**Table of mean nearest-neighbour distance and surface energy across films with (100) faces that contain copper**

Using PBE in VASP 6.6.1, we computed the mean nearest-neighbour distance and surface energy of 8 films with (100) faces that contain copper. The table summarizes what came out.

| crystal | crystal structure | film | mean nearest-neighbour distance (Å) | surface energy (J/m²) |
|---|---|---|---|---|
| RbCuTe(100) | P4/nmm | 4.7 Å | 2.789 | 0.128 |
| Al6Cu(100) | C2/m | 4.4 Å | 2.597 | 0.989 |
| AlCu3(100) | Pmmn | 6.4 Å | 2.594 | 1.280 |
| AlCu(100) | C2/m | 6.0 Å | 2.443 | 1.339 |
| AlCoCu(100) | I4mm | 4.3 Å | 2.432 | 2.130 |
| NiCu2(100) | C2/m | 3.8 Å | 2.414 | 1.728 |
| CuAgAs2S2(100) | Pmn2_1 | 7.8 Å | 2.298 | 0.316 |
| SrCu2O3(100) | Cmmm | 4.0 Å | 1.959 | 0.815 |

The highest surface energy in the table belongs to AlCoCu(100), and the lowest surface energy belongs to RbCuTe(100). There is no clear connection here between mean nearest-neighbour distance and surface energy.